**Computed lattice parameter a and density for a set of crystals of space group P3m1 that contain germanium**

The table below collects the calculated lattice parameter a and density of 9 crystals of space group P3m1 that contain germanium, obtained with PW91 in VASP.

| crystal | a (Å) | density (g/cm³) |
|---|---|---|
| Si3Ge | 3.90 | 3.1 |
| Si3Ge2C | 3.69 | 3.7 |
| SiGe | 3.95 | 3.8 |
| Si2GeSn | 4.12 | 4.1 |
| Si3Ge5 | 3.99 | 4.1 |
| Si3Ge9Sn4 | 4.20 | 4.8 |
| BaGeCO | 3.56 | 5.5 |
| Ge2Sn3C | 4.13 | 5.6 |
| GeSn4C3 | 3.75 | 6.2 |

Here the lattice parameter a and the density appear to vary independently of each other. Despite almost equal lattice parameters a, 4.12 Å for Si2GeSn and 4.13 Å for Ge2Sn3C, the two differ clearly in density: 4.1 g/cm³ against 5.6 g/cm³.